# Films that contain strontium and their band gap and ionisation energy

The calculations cover 14 films that contain strontium. They were run with HSE06 in VASP 6.6.1. The table collects the resulting band gap and ionisation energy. Before these calculations, all structures had been relaxed with r2SCAN.

```
crystal           crystal structure    film  band gap (eV)  ionisation energy (eV)
SrGe2(11-20)              CdI2 type   4.1 Å           0.34                   3.854
SrCaTi2O6(100)                I-42m   8.1 Å           3.91                   7.120
SrCaSb(100)                  I4/mmm   4.8 Å           0.52                   2.526
SrAlSnH(11-20)                 P3m1   4.5 Å           0.75                   3.941
SrZrPI(11-20)                   R3m   4.0 Å           0.28                   2.781
BaSrO2(11-20)                 P-6m2   9.1 Å           1.75                   2.910
Sr2Ca2BiSbO(100)               I4mm   9.5 Å           0.46                   2.856
SrBi2O6(11-20)                P-31m   5.6 Å           2.42                   8.223
SrCaPCl(110)                 P4/mmm  12.1 Å           1.51                   3.771
SrGaSiH(11-20)                 P3m1   4.2 Å           1.11                   4.059
RbSrCO3F(11-20)               P-6m2  13.2 Å           5.13                   6.552
Sr2ZrTiO6(100)                 I4/m  11.2 Å           4.51                   7.100
SrCuSb(11-20)              P6_3/mmc   4.5 Å           1.73                   4.244
Sr2Au2AsP(11-20)              P-6m2   8.8 Å           1.02                   3.927
```

The range of the band gap runs from 0.28 eV for SrZrPI(11-20) to 5.13 eV for RbSrCO3F(11-20). A higher ionisation energy usually means a larger band gap in this table. The link is a tendency, not an exact one. SrAlSnH(11-20) and BaSrO2(11-20) do not fit the tendency. SrAlSnH(11-20) has a higher ionisation energy (3.941 eV, against 2.910 eV for BaSrO2(11-20)). Its band gap is smaller all the same (0.75 eV, against 1.75 eV). SrBi2O6(11-20) and RbSrCO3F(11-20) give another counterexample. Here SrBi2O6(11-20) has a higher ionisation energy than RbSrCO3F(11-20), at 8.223 eV versus 6.552 eV. But the band gap of SrBi2O6(11-20) is smaller, at 2.42 eV versus 5.13 eV. Split the table into two groups. The 6 crystals that contain oxygen average 3.03 eV in band gap. The rest average 0.91 eV.